The table lists minimum direct gap and transverse speed of sound for 13 crystals of space group R3 that contain oxygen. All values were calculated with r2SCAN in the unnamed code.

| crystal | minimum direct gap (eV) | transverse speed of sound (km/s) |
|---|---|---|
| LuAl3O6 | 5.99 | 4.31 |
| LuAlGa2O6 | 4.41 | 3.57 |
| MgZnSi2O6 | 5.62 | 4.93 |
| GaIn2BiO6 | 2.85 | 2.73 |
| MgZnGe2O6 | 3.93 | 3.97 |
| LuScAlBiO6 | 2.97 | 3.13 |
| MgZnSn2O6 | 2.84 | 3.34 |
| Mg2Zn3CdO6 | 1.75 | 2.79 |
| ScGa3O6 | 4.28 | 4.01 |
| Ga3InO6 | 3.06 | 3.64 |
| Sc2AlBiO6 | 2.94 | 3.45 |
| AlGa2InO6 | 3.52 | 3.94 |
| YAlGaInO6 | 3.60 | 3.82 |

LuAl3O6 has the largest minimum direct gap in the table, 5.99 eV. Mg2Zn3CdO6 has the smallest minimum direct gap, 1.75 eV. Crystals with a larger minimum direct gap mostly have a higher transverse speed of sound too. Compare LuAlGa2O6 and AlGa2InO6. The minimum direct gap is larger for LuAlGa2O6 (4.41 eV) than for AlGa2InO6 (3.52 eV). The transverse speed of sound is lower for LuAlGa2O6 (3.57 km/s) than for AlGa2InO6 (3.94 km/s). The minimum direct gap falls steadily in the series MgZnSi2O6 5.62 eV, MgZnGe2O6 3.93 eV, MgZnSn2O6 2.84 eV, in which one element moves down its group.